### Computed band gap, ionisation energy and electron affinity of films with (010) faces

We run SIESTA with PBE+D3 on 13 films with (010) faces and report their calculated band gap, ionisation energy and electron affinity in the table. The structures come from a prior relaxation with PBE.

| crystal | crystal structure | film | band gap (eV) | ionisation energy (eV) | electron affinity (eV) |
|---|---|---|---|---|---|
| Au2S3(010) | Fdd2 | 10.8 Å | 0.2 | 5.12 | 4.9 |
| Cd3TeSeS(010) | Imm2 | 8.8 Å | 1.3 | 5.43 | 4.1 |
| AlGa3S6(010) | Cm | 3.7 Å | 1.4 | 5.46 | 4.1 |
| GaAlP2(010) | Pmc2_1 | 13.4 Å | 1.4 | 5.36 | 4.0 |
| Ca2PbO4(010) | Pbam | 9.9 Å | 1.6 | 5.01 | 3.4 |
| GaAlN2(010) | Cm | 4.8 Å | 1.6 | 5.36 | 3.8 |
| Zn2Cd3TeSe4(010) | Cm | 8.6 Å | 1.7 | 5.58 | 3.9 |
| ZnCdHgS3(010) | Cm | 8.1 Å | 1.7 | 5.76 | 4.1 |
| AlGaInAs3(010) | Cm | 4.2 Å | 1.9 | 5.26 | 3.4 |
| AlInO3(010) | Cc | 9.2 Å | 2.0 | 6.51 | 4.5 |
| Al2AsP(010) | Cm | 4.0 Å | 2.1 | 5.66 | 3.5 |
| Mg4CdO5(010) | Immm | 6.6 Å | 2.2 | 4.86 | 2.7 |
| Cs2BrCl(010) | C2/m | 5.1 Å | 4.7 | 5.22 | 0.5 |

A larger electron affinity tends to go with a smaller band gap in this set. An exception is AlInO3(010), whose electron affinity of 4.5 eV is larger than that of Ca2PbO4(010) (3.4 eV), while its band gap, 2.0 eV, is larger than that of Ca2PbO4(010), 1.6 eV.